## Calculated density of states near the Fermi level and defect formation energy of point defects in crystals that contain titanium

We consider 10 point defects in crystals that contain titanium. For each of them, density of states near the Fermi level and defect formation energy were calculated with PBE, using GPAW 26.7.0.

```
crystal,crystal structure,defect,DOS within 0.4 eV of the Fermi level (states/eV per atom),defect formation energy (eV)
NaTiO2,R-3m,"Ti vacancy, cell of 27 atoms",0.274,0.8
TiCoNiSi6,P3m1,"Ti-on-Ni antisite, cell of 36 atoms",0.380,2.5
TiNb2CN2,I4mm,"N interstitial, cell of 31 atoms",0.395,3.6
ZrTi3Si8,C222,"Si vacancy (site 1 of 3), cell of 23 atoms",0.521,2.5
Ti8Si7Ge,P2/m,"Ge-on-Si antisite (site 2 of 5), cell of 32 atoms",0.623,0.2
Zr3Ti2Si3,P6_3/mcm,"Ti vacancy, cell of 31 atoms",0.647,3.1
TiCu,P4/nmm,"Cu vacancy, cell of 31 atoms",0.649,1.0
Ti6Si2B,P-62m,"B-on-Si antisite, cell of 27 atoms",0.795,1.6
Ti5Te4,I4/m,"Te-on-Ti antisite (12-fold site), cell of 27 atoms",0.877,0.2
Ti2AlGa,Cmmm,"Al vacancy, cell of 31 atoms",0.877,2.5
```

Now we compare the density of states near the Fermi level with the defect formation energy. In this table, no clear relation between them can be seen.